# Minimum direct gap and effective hole mass across crystals of space group C2/m

Here are 7 crystals of space group C2/m. We calculated their minimum direct gap and effective hole mass with WC, using SIESTA 5.4.2. Structures first, then these numbers. The structures were relaxed with PBE.

| crystal | minimum direct gap (eV) | hole mass (mₑ) |
|---|---|---|
| Al2O3 | 4.572 | 4.3 |
| HfTi3O8 | 1.853 | 2.7 |
| ZrHfSn2O8 | 1.804 | 1.8 |
| ZrHfGe2O8 | 1.137 | 1.7 |
| Ba2LaNbS6 | 0.631 | 1.4 |
| Sc4InN5 | 1.318 | 0.5 |
| Bi4PClO4 | 0.339 | 0.5 |

Put the effective hole mass next to the minimum direct gap. Mostly, when one goes up, so does the other. The trend isn't perfect. Compare Ba2LaNbS6 with Sc4InN5. Effective hole mass: 1.4 mₑ and 0.5 mₑ. Minimum direct gap: 0.631 eV and 1.318 eV. So Ba2LaNbS6 has the larger effective hole mass, but its minimum direct gap is smaller.